Computed minimum optical phonon frequency, elastic constant C44 and bulk modulus of crystals of space group P3m1 that contain carbon

The table below contains 10 crystals of space group P3m1 that contain carbon. For each of them it gives the minimum optical phonon frequency, elastic constant C44 and bulk modulus, which were calculated with MACE-MPA-0 using MACE.

\begin{tabular}{lrrr}
\hline
crystal & min. optical phonon at Γ (cm⁻¹) & C44 (GPa) & bulk modulus (GPa) \\
\hline
Ge3Sn5C4 & 15 & 3.79 & 65.56 \\
GeSnPb7C7 & 13 & 5.12 & 66.53 \\
V2GeSnC2 & 61 & 31.77 & 104.90 \\
Ge7C & 51 & 33.16 & 65.69 \\
Ga2CO & 95 & 40.87 & 116.47 \\
VAlC2 & 118 & 62.29 & 156.81 \\
WMoGeC & 86 & 66.35 & 217.42 \\
HfNb2SiC2 & 92 & 81.38 & 195.69 \\
Ta3W3C4 & 21 & 81.95 & 321.72 \\
Zr5NbC3N3 & 81 & 171.08 & 259.30 \\
\hline
\end{tabular}

In most cases, a crystal whose bulk modulus is higher also has an elastic constant C44 that is higher, although there are exceptions. Compare GeSnPb7C7 with Ge7C. Although GeSnPb7C7 has the higher bulk modulus (66.53 GPa, against 65.69 GPa for Ge7C), its elastic constant C44 of 5.12 GPa is lower than the 33.16 GPa of Ge7C. The mean elastic constant C44 is 13.56 GPa for the 3 crystals that contain tin and 76.73 GPa for all the others. Zr5NbC3N3 has the highest elastic constant C44 in this set, 171.08 GPa, while Ge3Sn5C4 has the lowest, 3.79 GPa.